Here are the calculated Fermi velocities of 8 crystals of space group I4/mmm. Method: SCAN, run in GPAW. All crystal structures had been relaxed with PBE before these calculations. Unlike the other columns, the mean atomic mass follows directly from the formula.

```
crystal	mean atomic mass (u)	mean Fermi velocity (×10⁵ m/s)
NbW2	153.53	8.375
TaW2	182.88	8.213
NbGe2	79.39	7.464
TiGa3	64.26	5.954
W2Ge	146.77	4.557
TiGe2	64.38	4.512
TiW2	138.52	4.213
Cr2Al	43.66	3.079
```

The Fermi velocity and the mean atomic mass mostly go together: a higher Fermi velocity usually means a higher mean atomic mass. TiGa3 and TiW2 break the trend. With 5.954 ×10⁵ m/s, the Fermi velocity of TiGa3 is higher than the 4.213 ×10⁵ m/s of TiW2. The mean atomic mass of TiGa3 is lower, though: 64.26 u against 138.52 u. The Fermi velocity of W2Ge is 4.557 ×10⁵ m/s, close to the 4.512 ×10⁵ m/s of TiGe2. Yet the mean atomic mass is 146.77 u for W2Ge and 64.38 u for TiGe2.